# Crystals of space group Cmmm that contain platinum: calculated mean nearest-neighbour distance and density

The mean nearest-neighbour distance and density of 14 crystals of space group Cmmm that contain platinum were obtained from PET-OMat-S calculations performed with UPET and are collected in the table. The mean atomic mass is not a result of the calculations but follows directly from the chemical formula.

\begin{tabular}{lrrr}
\hline
crystal & mean nearest-neighbour distance (Å) & mean atomic mass (u) & density (g/cm³) \\
\hline
Al2GaCo2Pt & 2.5076 & 73 & 9.38 \\
Ti2Al6CuPt3 & 2.7102 & 76 & 8.41 \\
Fe2Co3Pt & 2.4438 & 81 & 10.98 \\
MnNi9Pt2 & 2.5219 & 81 & 11.37 \\
FeNi9Pt2 & 2.5020 & 81 & 11.47 \\
Al4NiPt2Ru & 2.5732 & 82 & 9.97 \\
TaNbAl10Pt4 & 2.6305 & 83 & 8.86 \\
Al6CuPt3Ir2 & 2.6455 & 100 & 11.67 \\
MnCr2Ni2Pt3 & 2.6400 & 108 & 13.27 \\
MnFe2Ni2Pt3 & 2.6233 & 109 & 13.46 \\
Fe4PdPt3 & 2.6869 & 114 & 13.62 \\
CaAgPt4 & 2.7132 & 155 & 13.11 \\
CrPt5 & 2.7191 & 171 & 18.87 \\
AgPt3 & 2.7879 & 173 & 18.06 \\
\hline
\end{tabular}

Among the crystals listed, the mean nearest-neighbour distance is largest for AgPt3, at 2.7879 Å, and smallest for Fe2Co3Pt, at 2.4438 Å. Crystals with a higher mean atomic mass tend to have a larger mean nearest-neighbour distance as well. Not every pair fits. For MnFe2Ni2Pt3 the mean atomic mass is 109 u and the mean nearest-neighbour distance is 2.6233 Å. For Ti2Al6CuPt3 they are 76 u and 2.7102 Å. The mean nearest-neighbour distance of MnFe2Ni2Pt3 is smaller, although its mean atomic mass is higher. It should be kept in mind that the synthesis of all these crystals is not demonstrated by such calculations, and some are known only on paper.